For this exercise we took 9 sheets that contain selenium and calculated their energy above the bulk and band gap with r2SCAN+D3(BJ), using GPAW 26.7.0. The results are in the table.

| crystal | form | energy above the bulk (J/m²) | band gap (eV) |
|---|---|---|---|
| GaIn5Te3Se3 | 2 layers | 0.2 | 1.4 |
| GaIn3Se2S2 | single layer | 0.3 | 2.0 |
| BiSbSe3 | 2 layers | 0.3 | 0.6 |
| GaSb3Te2Se4 | 2 layers | 0.3 | 0.2 |
| Hf4Se3S5 | 2 layers | 0.3 | 1.2 |
| Zr3Se2S4 | 2 layers | 0.3 | 1.2 |
| VSnSe4 | 2 layers | 0.4 | 0.0 |
| ZrTaSe2S2 | 2 layers | 0.4 | 0.0 |
| TiSe2 | 4 layers | 0.4 | 0.0 |

Averaged over the 3 crystals that contain gallium, the band gap was 1.2 eV. Averaged over the others, it was 0.5 eV. The energy above the bulk and the band gap tended to move in opposite directions. Crystals whose energy above the bulk was higher mostly had a band gap that was smaller. Not all crystals followed this. Compared with GaIn5Te3Se3, GaIn3Se2S2 had a higher energy above the bulk, 0.3 J/m² against 0.2 J/m², and still a larger band gap, 2.0 eV against 1.4 eV.